The density of states near the Fermi level, maximum atomic spin moment and degree of spin polarisation near the Fermi level shown below were computed for 6 crystals that contain iridium using LDA in VASP 6.6.1.

| crystal | structure | DOS within 0.2 eV of the Fermi level (states/eV per atom) | max. spin moment of an atom (μB) | degree of spin polarisation (%) |
|---|---|---|---|---|
| CoCuAgIr | P3m1 | 1.04 | 1.49 | 13 |
| CoCuRhIr | P3m1 | 1.11 | 1.58 | 16 |
| FeNiPtIr | P2/m | 1.23 | 2.48 | 16 |
| AlCoCuIr | P3m1 | 0.93 | 0.55 | 19 |
| Co4Ni2Ir | Cm | 1.37 | 1.55 | 26 |
| CoNiCuIr | P3m1 | 1.19 | 1.61 | 27 |

In terms of density of states near the Fermi level, the table spans from AlCoCuIr, at 0.93 states/eV per atom, up to Co4Ni2Ir, at 1.37 states/eV per atom. In most cases, a crystal with a larger maximum atomic spin moment than another also has a higher density of states near the Fermi level. An example of an exception is provided by CoNiCuIr and Co4Ni2Ir. The maximum atomic spin moment is larger for CoNiCuIr (1.61 μB) than for Co4Ni2Ir (1.55 μB), but the density of states near the Fermi level is lower for CoNiCuIr, at 1.19 states/eV per atom against 1.37 states/eV per atom.